Calculated densities of states near the Fermi level of crystals of space group Imm2

This table collects calculated densities of states near the Fermi level for 8 crystals of space group Imm2, obtained with revPBE as implemented in Quantum ESPRESSO. All calculations use structures relaxed beforehand with PBE. The column of mean atomic mass derives from the chemical formula rather than from the calculations.

```
crystal      mean atomic mass (u)  DOS within 0.2 eV of the Fermi level (states/eV per atom)
Hf2CoNi2Si4                    72                                                      0.669
ZrHfRu3N5                      64                                                      0.482
BaRu2PbO6                      64                                                      0.394
BaSrRu2O6                      52                                                      0.386
ZrHfTi3N5                      48                                                      0.386
Si4Ge3Pb3                      95                                                      0.212
ZnCdSnO3                       57                                                      0.125
Si4Ge3Sn3                      69                                                      0.080
```

Among these crystals, the highest density of states near the Fermi level belongs to Hf2CoNi2Si4, at 0.669 states/eV per atom, and the lowest to Si4Ge3Sn3, at 0.080 states/eV per atom. Between mean atomic mass and density of states near the Fermi level, the table shows no evident trend. Taking only the 3 crystals that contain hafnium, the mean density of states near the Fermi level comes to 0.512 states/eV per atom. The remaining crystals give 0.239 states/eV per atom.